Calculations with PBE in GPAW gave the outward shift of the neighbours and gap between filled and empty levels of 9 chlorine vacancies in crystals that contain chlorine shown in the table.

| crystal | crystal structure | defect | mean outward shift of neighbours (Å) | gap between filled and empty levels (eV) |
|---|---|---|---|---|
| AgCl | Immm | Cl vacancy, +3% biaxial strain in the (110) plane, cell of 31 atoms | -0.7 | 0.0 |
| Rb3Mn2Cl7 | I4/mmm | Cl vacancy (site 2 of 3), cell of 23 atoms | 0.3 | 0.0 |
| CsK3Cl4 | Pm-3m | Cl vacancy (next to 6 K), cell of 31 atoms | 0.1 | 0.2 |
| Rb2CaSnCl6 | R3 | Cl vacancy (site 1 of 2), cell of 29 atoms | -0.2 | 0.8 |
| Rb2TeCl6 | Fm-3m | Cl vacancy, cell of 35 atoms | -0.3 | 0.6 |
| BaCl2 | Pnma | Cl vacancy (12-fold site), cell of 23 atoms | -0.1 | 0.5 |
| BaClF | P4/nmm | Cl vacancy, cell of 23 atoms | 0.0 | 0.5 |
| LiCl | rock salt | Cl vacancy, cell of 53 atoms | 0.0 | 0.8 |
| CsKTeCl6 | F-43m | Cl vacancy, cell of 35 atoms | -0.3 | 0.6 |

No clear dependence of gap between filled and empty levels on outward shift of the neighbours is apparent in these data. Among the crystals listed, outward shift of the neighbours is largest for the Cl vacancy in Rb3Mn2Cl7 and smallest for the Cl vacancy in AgCl, with 0.3 Å and -0.7 Å respectively.